Computed elastic constant C12, elastic constant C13, volume per atom and formation energy for crystals that contain lead

The 10 crystals that contain lead in the table below were calculated with PET-OMat-S in UPET 0.3.1, and for each we give the elastic constant C12, elastic constant C13, volume per atom and formation energy. The calculations do not establish that every crystal in this set can be made. Some exist only on paper.

| crystal | C12 (GPa) | C13 (GPa) | volume per atom (Å³) | formation energy (eV/atom) |
|---|---|---|---|---|
| Pb5Se3S2 (R-3m) | 26 | 37 | 28.807 | -0.56 |
| HgPbSeS (P3m1) | 29 | 31 | 33.682 | -0.27 |
| MgPb2Te2Se (I4/mmm) | 34 | 8 | 31.784 | -0.56 |
| CdCu2PbTe4 (I-42m) | 35 | 36 | 31.881 | -0.18 |
| Si7Ge2Pb (R3m) | 37 | 36 | 22.774 | 0.16 |
| CdPb4Se5 (I4/mmm) | 41 | 13 | 28.917 | -0.53 |
| PbSnS2 (P4/mmm) | 59 | 19 | 26.066 | -0.48 |
| Fe3Ge2Pb (P6/mmm) | 98 | 37 | 15.855 | 0.04 |
| Mg2PtPb (P6_3/mmc) | 103 | 9 | 21.012 | -0.36 |
| Ni2CuPb (P3m1) | 110 | 91 | 14.222 | 0.20 |

At the top end of the elastic constant C12 values sits Ni2CuPb with 110 GPa. At the bottom end is Pb5Se3S2 with 26 GPa. Crystals with a larger volume per atom tend to have a lower elastic constant C12, though not necessarily without exceptions.

One exception is given by CdCu2PbTe4 and Pb5Se3S2: the volume per atom is larger for CdCu2PbTe4 (31.881 Å³) than for Pb5Se3S2 (28.807 Å³), while the elastic constant C12 is higher for CdCu2PbTe4 (35 GPa) than for Pb5Se3S2 (26 GPa). Of the crystals listed, 4 contain selenium. Their elastic constant C12 averages 32 GPa, against 74 GPa for the remaining ones.